**Project table of crystals of the CdI2 type with lattice parameter c and mean nearest-neighbour distance**

For this entry we calculated the lattice parameter c and mean nearest-neighbour distance of 10 crystals of the CdI2 type, using SevenNet-l3i5 as implemented in SevenNet.

| crystal | c (Å) | mean nearest-neighbour distance (Å) |
|---|---|---|
| Pt2Ru | 6.78 | 2.73 |
| V2C | 4.53 | 2.02 |
| Nb2C | 5.00 | 2.21 |
| Co2Pd | 6.30 | 2.51 |
| Ni2Pd | 6.23 | 2.52 |
| Ta2C | 4.97 | 2.19 |
| Al2Si | 6.76 | 2.77 |
| Al2Co | 2.76 | 2.45 |
| NiTe2 | 5.29 | 2.60 |
| NiSi2 | 5.38 | 2.38 |

Where the mean nearest-neighbour distance is larger, the lattice parameter c is usually larger too. Take Al2Co (mean nearest-neighbour distance 2.45 Å, lattice parameter c 2.76 Å) and Nb2C (mean nearest-neighbour distance 2.21 Å, lattice parameter c 5.00 Å). The first has the larger mean nearest-neighbour distance, but its lattice parameter c is smaller, which goes against the trend. For V2C 2.02 Å, Nb2C 2.21 Å, Ta2C 2.19 Å, where one element steps down its group, the mean nearest-neighbour distance follows no single direction. The mean nearest-neighbour distance ranges from 2.02 Å for V2C up to 2.77 Å for Al2Si.